Below you'll find effective electron mass and band gap for 11 crystals that contain oxygen. These are calculated values (HSE06, run in the unnamed plane-wave code).

| crystal | structure | electron mass (mₑ) | band gap (eV) |
|---|---|---|---|
| HfTi3O8 | Immm | 1.004 | 3.575 |
| AlAgO2 | R-3m | 0.515 | 2.838 |
| CaPbO3 | R-3 | 0.377 | 2.948 |
| ScSiO | R-3m | 0.780 | 0.795 |
| Li3AlGa2O6 | P-31m | 0.459 | 6.440 |
| LaAlO3 | cubic perovskite | 0.451 | 4.877 |
| SrMoTeO6 | P312 | 1.908 | 1.788 |
| BaTiO3 | Amm2 | 0.795 | 3.885 |
| KNbO3 | R3m | 0.817 | 3.894 |
| Ba2TaGaO6 | Fm-3m | 1.091 | 5.577 |
| AlGaCu2O4 | P2/c | 0.555 | 2.952 |

The effective electron mass and the band gap don't appear to be related in any obvious way here. With 0.780 mₑ and 0.795 mₑ, ScSiO and BaTiO3 are almost level in effective electron mass. Their band gap is another matter: 0.795 eV against 3.885 eV. The mean band gap is 4.990 eV among the 3 crystals that contain gallium and 3.075 eV among the remaining ones. Li3AlGa2O6 has the largest band gap in the table (6.440 eV), and ScSiO has the smallest band gap (0.795 eV).